We calculated the minimum direct gaps of 14 crystals that contain rubidium using r2SCAN+rVV10 as implemented in VASP. The table below collects the values. All crystal structures had been relaxed beforehand using PBEsol. Unlike the other columns, the mean atomic mass required no calculation beyond the formula.

```json
[
  {"crystal": "Cs2RbInF6 (Fm-3m)", "minimum direct gap (eV)": 6.56, "mean atomic mass (u)": 58.0},
  {"crystal": "Rb2BrCl (P4/mmm)", "minimum direct gap (eV)": 5.20, "mean atomic mass (u)": 71.6},
  {"crystal": "RbSO2F (P2_1/m)", "minimum direct gap (eV)": 4.55, "mean atomic mass (u)": 33.7},
  {"crystal": "Cs3Rb2I3Br2 (I4/mmm)", "minimum direct gap (eV)": 4.22, "mean atomic mass (u)": 111.0},
  {"crystal": "Rb2ScTlCl6 (Fm-3m)", "minimum direct gap (eV)": 3.56, "mean atomic mass (u)": 63.3},
  {"crystal": "RbH (rock salt)", "minimum direct gap (eV)": 3.22, "mean atomic mass (u)": 43.2},
  {"crystal": "Rb2TeBr3Cl3 (R3m)", "minimum direct gap (eV)": 2.66, "mean atomic mass (u)": 71.6},
  {"crystal": "RbSbO2 (C2/c)", "minimum direct gap (eV)": 2.46, "mean atomic mass (u)": 59.8},
  {"crystal": "Rb2Pt3S4 (Fmmm)", "minimum direct gap (eV)": 1.72, "mean atomic mass (u)": 98.3},
  {"crystal": "RbInTe2 (I4/mcm)", "minimum direct gap (eV)": 1.67, "mean atomic mass (u)": 113.9},
  {"crystal": "Rb2Pd3S4 (Fmmm)", "minimum direct gap (eV)": 1.45, "mean atomic mass (u)": 68.7},
  {"crystal": "Rb2TlSbCl6 (Fm-3m)", "minimum direct gap (eV)": 1.42, "mean atomic mass (u)": 71.0},
  {"crystal": "Rb4PdPtC4 (P-3m1)", "minimum direct gap (eV)": 1.41, "mean atomic mass (u)": 69.1},
  {"crystal": "Rb2Ni3S4 (Fmmm)", "minimum direct gap (eV)": 1.19, "mean atomic mass (u)": 52.8}
]
```

There was no obvious pattern connecting the minimum direct gap to the mean atomic mass in this set.